Calculations with MACE-MPA-0 in MACE provide the bulk modulus, mean nearest-neighbour distance and elastic constant C11 of 9 crystals of space group P3m1 that contain antimony, which are given in the table below.

| crystal | bulk modulus (GPa) | mean nearest-neighbour distance (Å) | C11 (GPa) |
|---|---|---|---|
| Al2SbP | 71 | 2.459 | 108.3 |
| InNi2AuSb | 106 | 2.615 | 157.4 |
| Al3SbAs2 | 67 | 2.502 | 111.2 |
| AlGa3Sb3As | 52 | 2.609 | 88.2 |
| SrCd2SbP | 42 | 2.860 | 73.4 |
| AlGa2In3Sb6 | 44 | 2.739 | 77.3 |
| Al2InSb3 | 46 | 2.708 | 79.3 |
| InNi2CuSb | 104 | 2.533 | 170.8 |
| InNi2AgSb | 91 | 2.619 | 146.7 |

A tendency can be seen in the table: a higher bulk modulus mostly comes with a higher elastic constant C11. Al2SbP and Al3SbAs2 form an exception: with bulk modulus values of 71 GPa and 67 GPa, the elastic constant C11 of Al2SbP (108.3 GPa) is lower than that of Al3SbAs2 (111.2 GPa). The elastic constant C11 ranges from 73.4 GPa for SrCd2SbP to 170.8 GPa for InNi2CuSb.